In this example, UPET 0.3.1 and PET-OMat-S+D3(BJ) were used to calculate the isotopically pure lattice thermal conductivity at 300 K and volume per atom for 11 crystals of space group R-3m, and the results are collected in the table below.

| crystal | lattice thermal conductivity at 300 K, single isotopes (W/(m K)) | volume per atom (Å³) |
|---|---|---|
| B6P | 232.3 | 8.569 |
| Sr2AsI | 2.0 | 34.921 |
| Sr2PI | 2.4 | 33.524 |
| GaCuO2 | 22.7 | 11.107 |
| B6As | 128.7 | 9.085 |
| CdCl2 | 2.5 | 25.208 |
| Mg2PI | 2.6 | 22.685 |
| CdBr2 | 1.7 | 29.203 |
| B6O | 268.6 | 7.251 |
| Sr2IN | 3.3 | 26.395 |
| AlCuO2 | 57.2 | 9.941 |

As a general pattern, the isotopically pure lattice thermal conductivity at 300 K tends to be lower where the volume per atom is larger. Some crystals may not follow it. Not every pair follows it. Compare Sr2AsI and CdBr2: the volume per atom of Sr2AsI is 34.921 Å³, that of CdBr2 is 29.203 Å³, but for the isotopically pure lattice thermal conductivity at 300 K we find 2.0 W/(m K) for Sr2AsI and 1.7 W/(m K) for CdBr2, so the isotopically pure lattice thermal conductivity at 300 K of Sr2AsI is higher. If we average separately, the 3 crystals that contain boron reach a mean isotopically pure lattice thermal conductivity at 300 K of 209.9 W/(m K), and the rest reach 11.8 W/(m K).